Below are the calculated formation energy and elastic constant C11 of 11 crystals of space group P4/mmm. The calculations used MACE-MPA-0 as implemented in MACE.

| crystal | formation energy (eV/atom) | C11 (GPa) |
|---|---|---|
| NbCrSiC | 0.1480 | 321 |
| MgGa6Pd | −0.2092 | 60 |
| ZrHfSiB | −0.3703 | 242 |
| Sc2InCo | −0.4091 | 145 |
| HfMo3N4 | −0.6098 | 357 |
| TiTa2VC4 | −0.7064 | 698 |
| Al4NiPtRu2 | −0.7987 | 319 |
| CdCuO2 | −0.8309 | 261 |
| La2PN | −1.2184 | 158 |
| TiTa3O8 | −2.6944 | 359 |
| RbHf2GaO6 | −2.8082 | 279 |

No clear connection between formation energy and elastic constant C11 can be seen among these crystals.